### Point defects in crystals that contain silicon and their calculated substitution energy, change in volume per atom, distance to the site's neighbours and maximum gap near the Fermi level

For 6 point defects in crystals that contain silicon we calculated the substitution energy, change in volume per atom, distance to the site's neighbours and maximum gap near the Fermi level with r2SCAN, using VASP, and the results are collected in the table below.

| crystal | crystal structure | defect | substitution energy (eV) | change in volume (%) | mean distance to neighbours (Å) | max. gap near the Fermi level (eV) |
|---|---|---|---|---|---|---|
| Si3Ge3N8 | R3 | Bi-doped, cell of 28 atoms | 4.874 | 4.9 | 2.1565 | 1.231 |
| Al2SiO5 | Pnma | F-doped, cell of 32 atoms | 4.262 | 2.5 | 1.7592 | 5.443 |
| Si7Ge | P-43m | Sb-doped, cell of 32 atoms | 1.084 | 1.2 | 2.5719 | 0.426 |
| Si2Sn | I-4m2 | Bi-doped, cell of 30 atoms | 1.278 | 0.7 | 2.6856 | 0.416 |
| HfSi4C5 | I-4 | N-doped, cell of 40 atoms | -0.445 | -0.6 | 1.9357 | 2.000 |
| CdSiAs2 | I-42d | Cu-doped, cell of 32 atoms | 1.045 | -1.9 | 2.4465 | 1.091 |

Bi-doped Si3Ge3N8 stands out with the largest change in volume per atom, 4.9 %, whereas the smallest value, -1.9 %, is found for Cu-doped CdSiAs2. The substitution energy and the change in volume per atom broadly rise together: a higher substitution energy usually comes with a larger change in volume per atom. A counterexample is Bi-doped Si2Sn, whose substitution energy (1.278 eV) is higher than that of Sb-doped Si7Ge (1.084 eV) but whose change in volume per atom (0.7 %) is smaller than the value for Sb-doped Si7Ge (1.2 %).